### Density and volume per atom for crystals of the NiAs type

The following 11 crystals of the NiAs type are listed with their density and volume per atom, as calculated in the unnamed code with PBE. Mean atomic masses are taken from the formulas, not from the calculations.

```
crystal  density (g/cm³)  mean atomic mass (u)  volume per atom (Å³)
WBi               13.660                196.41                  23.9
PbO               10.294                111.60                  18.0
MnSb               8.317                 88.35                  17.6
PbSe               7.873                143.09                  30.2
PbTe               7.722                167.40                  36.0
PbS                7.317                119.63                  27.1
AlCo               5.840                 42.96                  12.2
BaS                4.303                 84.70                  32.7
CaSe               3.685                 59.52                  26.8
CaH                1.968                 20.54                  17.3
NaH                1.398                 12.00                  14.2
```

Volume per atom and mean atomic mass tend to rise together: where volume per atom is larger, mean atomic mass is mostly higher. One exception: BaS, with volume per atom 32.7 Å³, has a mean atomic mass of 84.70 u, while WBi, with volume per atom 23.9 Å³, has 196.41 u. So BaS has the larger volume per atom but its mean atomic mass is lower.